The table below lists the volume per atom and maximum zone-centre phonon frequency without LO shift of 15 crystals that contain sulfur. All values were calculated with rVV10 in the unnamed plane-wave code.

| crystal | volume per atom (Å³) | max. phonon at Γ, no LO shift (cm⁻¹) |
|---|---|---|
| In2SeS (P6_3mc) | 29.128 | 256.27 |
| GaSBr (Pmmn) | 23.584 | 306.27 |
| HfTiSe2S2 (P2/m) | 22.757 | 310.34 |
| Zr2SeS3 (P3m1) | 23.799 | 321.75 |
| TiSeS (P3m1) | 21.075 | 337.85 |
| CrSBr (Pmmn) | 22.513 | 341.11 |
| HgGeS (P3m1) | 26.464 | 341.74 |
| GaS (C2/m) | 22.404 | 350.17 |
| Nb2PdSe2S4 (C2/m) | 20.901 | 357.06 |
| MoSeS (P3m1) | 19.689 | 358.62 |
| W4Te5S3 (P3m1) | 23.211 | 366.90 |
| NbWS4 (P-6m2) | 19.301 | 397.42 |
| WMo3S8 (P-6m2) | 18.554 | 445.51 |
| AsS2 (C2/m) | 22.285 | 448.41 |
| SnSO4 (Pnma) | 13.849 | 1140.48 |

The largest volume per atom in the table belongs to In2SeS, with 29.128 Å³. The smallest volume per atom is that of SnSO4, with 13.849 Å³. As a rule, though with some deviations, the crystals whose volume per atom is larger are those whose maximum zone-centre phonon frequency without LO shift is lower.

One deviation concerns W4Te5S3 and TiSeS. The volume per atom is larger for W4Te5S3, at 23.211 Å³ against 21.075 Å³, but the maximum zone-centre phonon frequency without LO shift of W4Te5S3, 366.90 cm⁻¹, is higher than that of TiSeS, 337.85 cm⁻¹. In the comparison of HgGeS with HfTiSe2S2, the expected relation is again not observed: HgGeS shows the larger volume per atom (26.464 Å³ versus 22.757 Å³), and yet its maximum zone-centre phonon frequency without LO shift of 341.74 cm⁻¹ is higher than the value of 310.34 cm⁻¹ for HfTiSe2S2.